Summary of maximum gap near the Fermi level, outward shift of the neighbours, defect formation energy and maximum atomic spin moment for point defects in crystals that contain aluminium

This memo collects calculated maximum gap near the Fermi level, outward shift of the neighbours, defect formation energy and maximum atomic spin moment for 7 point defects in crystals that contain aluminium. The calculations were run with r2SCAN in the unnamed code.

```
crystal,crystal structure,defect,max. gap near the Fermi level (eV),mean outward shift of neighbours (Å),defect formation energy (eV),max. spin moment of an atom (μB)
Na7Al3O8,P-1,"Na vacancy (site 4 of 7), cell of 35 atoms",3.5,0.20,3.98,0.231
AlGaB4N6,Cm,"N vacancy (site 6 of 6), cell of 35 atoms",1.3,0.04,5.28,0.095
Al3GaO6,R3,"Al vacancy (site 3 of 3), cell of 39 atoms",4.8,0.17,12.83,0.521
TaNbAl2O8,Pnc2,"Al vacancy (site 2 of 2), cell of 47 atoms",2.6,0.16,12.83,0.693
Al6GaP7,Cm,"P vacancy (site 6 of 7), cell of 41 atoms",1.3,-0.17,4.55,0.152
ScAlN2,P4/mmm,"Al vacancy, cell of 31 atoms",1.1,0.22,6.71,0.099
TaAlO4,Pbcn,"Al vacancy, cell of 47 atoms",3.5,0.18,13.20,0.432
```

Knowing the defect formation energy of a crystal in this table says little about its outward shift of the neighbours. The largest outward shift of the neighbours in the table belongs to the Al vacancy in ScAlN2 (0.22 Å), and the smallest belongs to the P vacancy in Al6GaP7 (-0.17 Å). Of the crystals in the table, 3 contain gallium. Their mean outward shift of the neighbours is 0.01 Å, while the remaining crystals average 0.19 Å. Each defect is neutral, and the pure elements serve as the source and sink for the atoms exchanged.